Calculations with LDA in VASP 6.6.1 have given us the minimum direct gap and ionisation energy of 12 films with (11-20) faces, which are set out in the table below. Structural relaxation had already been carried out with PBEsol before these values were calculated.

| crystal | crystal structure | film | minimum direct gap (eV) | ionisation energy (eV) |
|---|---|---|---|---|
| ScGaHgO4(11-20) | R3m | 5.0 Å | 2.5 | 7.05 |
| GaSb(11-20) | wurtzite | 6.5 Å | 0.9 | 5.12 |
| Si(11-20) | P6_3/mmc | 5.7 Å, H-capped | 2.3 | 5.34 |
| NaLi5P2(11-20) | P3m1 | 6.5 Å | 0.9 | 3.61 |
| AlP(11-20) | wurtzite | 5.8 Å | 1.5 | 5.94 |
| Ge3TeSeS(11-20) | P3m1 | 5.9 Å | 0.6 | 4.87 |
| Ge(11-20) | P6_3/mmc | 4.0 Å, H-capped | 2.9 | 5.54 |
| Al2CS(11-20) | R3m | 3.4 Å | 1.7 | 5.02 |
| GeSnSeS(11-20) | R3m | 8.0 Å | 0.8 | 4.91 |
| Zn2SeS(11-20) | P3m1 | 7.8 Å | 2.3 | 6.20 |
| MgZnSe2(11-20) | P3m1 | 6.1 Å | 2.4 | 6.16 |
| TlSbPBr(11-20) | R3m | 6.0 Å | 1.0 | 5.18 |

On the whole, crystals with a larger minimum direct gap also tend to have a higher ionisation energy, although the trend is not without exceptions. This tendency does not hold everywhere. Ge(11-20) has a larger minimum direct gap than Zn2SeS(11-20) (2.9 eV against 2.3 eV), yet its ionisation energy of 5.54 eV is lower than the 6.20 eV of Zn2SeS(11-20). With a minimum direct gap of 2.3 eV against 1.5 eV for AlP(11-20), Si(11-20) too has the larger minimum direct gap of its pair, and yet its ionisation energy, at 5.34 eV, is lower than the 5.94 eV found for AlP(11-20).